We consider 13 crystals of three elements. Their density and mean nearest-neighbour distance, given in the table, are results of MACE-MPA-0+D3(BJ) calculations carried out in MACE. It should be kept in mind that the mean atomic mass follows from the formula alone and is not a computed result.

| crystal | structure | density (g/cm³) | mean nearest-neighbour distance (Å) | mean atomic mass (u) |
|---|---|---|---|---|
| Al4GeO8 | C2/m | 3.9 | 1.805 | 24 |
| Si3SnO8 | C2/m | 5.1 | 1.811 | 28 |
| AlAsO4 | P3_121 | 3.3 | 1.715 | 28 |
| LiGaS2 | P-4m2 | 3.1 | 2.353 | 35 |
| TaVO5 | I4mm | 4.3 | 1.821 | 45 |
| SrZrO3 | cubic perovskite | 5.2 | 2.260 | 45 |
| Al2SbP | Cm | 3.6 | 2.426 | 52 |
| Al6GaAs7 | R3m | 3.9 | 2.454 | 54 |
| MgHf2O5 | Cmcm | 7.2 | 2.022 | 58 |
| LaSO | Cmce | 5.4 | 2.286 | 62 |
| NiICl | R3m | 5.0 | 2.527 | 74 |
| BiSbS3 | Cm | 5.9 | 2.579 | 85 |
| Hg2TeSe | R3m | 7.7 | 2.725 | 152 |

A general tendency may be observed here: the higher the mean atomic mass, the larger, as a rule, the mean nearest-neighbour distance. The tendency does not hold in every case. Compare MgHf2O5 and LiGaS2: the former has the higher mean atomic mass (58 u against 35 u), but its mean nearest-neighbour distance is smaller (2.022 Å against 2.353 Å).

The tendency also fails for LaSO compared with Al2SbP. The mean atomic mass of LaSO is higher, 62 u as opposed to 52 u, yet LaSO has the smaller mean nearest-neighbour distance, 2.286 Å as against 2.426 Å. Among these crystals, Hg2TeSe has the largest mean nearest-neighbour distance and AlAsO4 the smallest.